Using SevenNet-l3i5 in SevenNet, the density and mean nearest-neighbour distance were calculated for 14 crystals that contain cerium, and these values make up the table below. The column for mean atomic mass follows from the formula alone and is therefore not a calculated result.

```json
[
  {"crystal": "CeAgSb2 (P4/nmm)", "density (g/cm³)": 8.009, "mean nearest-neighbour distance (Å)": 3.048, "mean atomic mass (u)": 123},
  {"crystal": "CeSi (Pnma)", "density (g/cm³)": 6.031, "mean nearest-neighbour distance (Å)": 2.751, "mean atomic mass (u)": 84},
  {"crystal": "CeAl2Ir2 (I4/mmm)", "density (g/cm³)": 10.431, "mean nearest-neighbour distance (Å)": 2.627, "mean atomic mass (u)": 116},
  {"crystal": "CeHf3Si4 (Pm)", "density (g/cm³)": 8.863, "mean nearest-neighbour distance (Å)": 2.615, "mean atomic mass (u)": 98},
  {"crystal": "CePt2Si2 (P4/nmm)", "density (g/cm³)": 10.908, "mean nearest-neighbour distance (Å)": 2.601, "mean atomic mass (u)": 117},
  {"crystal": "CeIr2Si2 (I4/mmm)", "density (g/cm³)": 11.325, "mean nearest-neighbour distance (Å)": 2.573, "mean atomic mass (u)": 116},
  {"crystal": "CeAl2Ni (Cmcm)", "density (g/cm³)": 5.657, "mean nearest-neighbour distance (Å)": 2.528, "mean atomic mass (u)": 63},
  {"crystal": "CeFeSi (P4/nmm)", "density (g/cm³)": 6.762, "mean nearest-neighbour distance (Å)": 2.525, "mean atomic mass (u)": 75},
  {"crystal": "Ce2AsN (P3m1)", "density (g/cm³)": 6.145, "mean nearest-neighbour distance (Å)": 2.447, "mean atomic mass (u)": 92},
  {"crystal": "Ce2O3 (P-3m1)", "density (g/cm³)": 7.065, "mean nearest-neighbour distance (Å)": 2.383, "mean atomic mass (u)": 66},
  {"crystal": "Ce3ZrO8 (Pm-3m)", "density (g/cm³)": 6.797, "mean nearest-neighbour distance (Å)": 2.293, "mean atomic mass (u)": 53},
  {"crystal": "Ce2ZrO6 (P-3m1)", "density (g/cm³)": 6.718, "mean nearest-neighbour distance (Å)": 2.273, "mean atomic mass (u)": 52},
  {"crystal": "Ce2TiAlO6 (P4/mmm)", "density (g/cm³)": 6.513, "mean nearest-neighbour distance (Å)": 2.066, "mean atomic mass (u)": 45},
  {"crystal": "CeSiO4 (I4_1/amd)", "density (g/cm³)": 4.935, "mean nearest-neighbour distance (Å)": 1.761, "mean atomic mass (u)": 39}
]
```

The mean atomic mass and the mean nearest-neighbour distance appear to be linked, since a higher mean atomic mass generally comes with a larger mean nearest-neighbour distance in this set. An example that breaks the trend is CeIr2Si2, whose mean atomic mass of 116 u is higher than the 84 u of CeSi, but whose mean nearest-neighbour distance of 2.573 Å is smaller than the 2.751 Å of CeSi. Of all the crystals in the table, CeAgSb2 has the largest mean nearest-neighbour distance at 3.048 Å, while CeSiO4 has the smallest mean nearest-neighbour distance at 1.761 Å.